Using VASP with LAK, we computed the lattice parameter c and lattice parameter b of 8 crystals of space group Pmma. The table gives the values.

```
crystal   c (Å)  b (Å)
PtMo     5.0172  2.757
VPt      4.8225  2.704
LaHfNO2  6.0019  4.003
SiC      4.7539  3.392
SiSn     6.1664  4.314
LaZrNO2  6.1066  4.022
LaTiNO2  5.7279  3.898
PtW      5.0012  2.754
```

Crystals with a larger lattice parameter c mostly had a larger lattice parameter b as well, though not in every case. PtW and SiC went against the tendency. The lattice parameter c was larger for PtW (5.0012 Å) than for SiC (4.7539 Å), while the lattice parameter b of PtW (2.754 Å) was smaller than that of SiC (3.392 Å). The lattice parameter b was largest for SiSn (4.314 Å) and smallest for VPt (2.704 Å).